The table below lists the maximum shift of a host atom and defect formation energy of 9 copper interstitials, calculated with PET-OMat-S in UPET.

| crystal | crystal structure | defect | max. shift of a host atom (Å) | defect formation energy (eV) |
|---|---|---|---|---|
| Mg3Cu2As2Te | P4/mmm | Cu interstitial, cell of 33 atoms | 0.656 | 0.6 |
| GaAs | zinc blende | Cu interstitial, cell of 33 atoms | 0.082 | 1.5 |
| MgZnO2 | P3m1 | Cu interstitial, cell of 37 atoms | 0.735 | 3.7 |
| Cs2SiF6 | Fm-3m | Cu interstitial, cell of 37 atoms | 0.028 | 3.6 |
| GaCuS2 | I-42d | Cu interstitial, cell of 33 atoms | 0.169 | 2.0 |
| MgZn2HgS4 | P3m1 | Cu interstitial, cell of 33 atoms | 0.185 | 1.0 |
| Al4As3P | Amm2 | Cu interstitial, cell of 33 atoms | 0.069 | 1.4 |
| Ga3Sb2As | P3m1 | Cu interstitial, cell of 25 atoms | 0.174 | 1.2 |
| CsCdF3 | cubic perovskite | Cu interstitial, cell of 41 atoms | 0.439 | 2.8 |

Of all entries, the Cu interstitial in MgZnO2 has the highest defect formation energy, at 3.7 eV, while the Cu interstitial in Mg3Cu2As2Te has the lowest defect formation energy, at 0.6 eV. Within this table, maximum shift of a host atom cannot be predicted from defect formation energy in any evident way. Only neutral defects are considered. Their energies are for atoms exchanged with the pure elements.